The table below lists the calculated mean nearest-neighbour distance and c-axis phonon-limited hole mobility at 300 K of 11 crystals that contain nitrogen, obtained with r2SCAN in VASP 6.6.1. For the mobility, the bands were fitted to HSE06 in VASP, and the electron–phonon couplings come from a GGA in Quantum ESPRESSO.

| crystal | structure | mean nearest-neighbour distance (Å) | c-axis phonon-limited hole mobility at 300 K (cm²/(V s)) |
|---|---|---|---|
| MoN2 | P-6m2 | 1.626 | 5067.7 |
| Sc3GaN4 | R-3m | 2.211 | 484.2 |
| MgMoN2 | P6_3/mmc | 2.127 | 248.0 |
| ZrZnN2 | P3m1 | 2.038 | 53.4 |
| InSiCN | P3m1 | 1.895 | 45.7 |
| Ba2AuN | R3m | 2.928 | 11.7 |
| YSc2InN4 | P4mm | 2.244 | 11.6 |
| GaAl3N4 | P3m1 | 1.899 | 0.4 |
| Al3InN4 | P3m1 | 1.909 | 0.0 |
| Y2AlInN4 | P3m1 | 2.088 | 0.0 |
| Sc2AlInN4 | P3m1 | 2.027 | 0.0 |

Within this table, mean nearest-neighbour distance and c-axis phonon-limited hole mobility at 300 K show no clear relation.